Crystals that contain phosphorus, calculated volume per atom and formation energy

The volume per atom and formation energy of 12 crystals that contain phosphorus were calculated with SCAN, using GPAW, and are given in the table.

| crystal | structure | volume per atom (Å³) | formation energy (eV/atom) |
|---|---|---|---|
| VFeP | half-Heusler | 12.43 | -0.709 |
| AlGa5As4P2 | Pmm2 | 22.02 | -0.433 |
| Be2SiGeP4 | I-4 | 17.06 | -0.410 |
| Al2GaInP4 | Cm | 21.61 | -0.570 |
| AlP | zinc blende | 20.46 | -0.762 |
| AlGa3SbP3 | P3m1 | 22.44 | -0.333 |
| AlGa3P4 | P-43m | 20.51 | -0.531 |
| BP | zinc blende | 11.62 | -0.500 |
| Li4Zn4AsP3 | P-43m | 15.77 | -0.610 |
| ScP | P6_3/mmc | 19.08 | -1.661 |
| AlGa2AsP2 | P3m1 | 21.26 | -0.503 |
| GaBP2 | P3m1 | 15.90 | -0.168 |

Between formation energy and volume per atom the table shows no evident link. Mean formation energy: -0.423 eV/atom for the 6 crystals that contain gallium, -0.775 eV/atom for the others.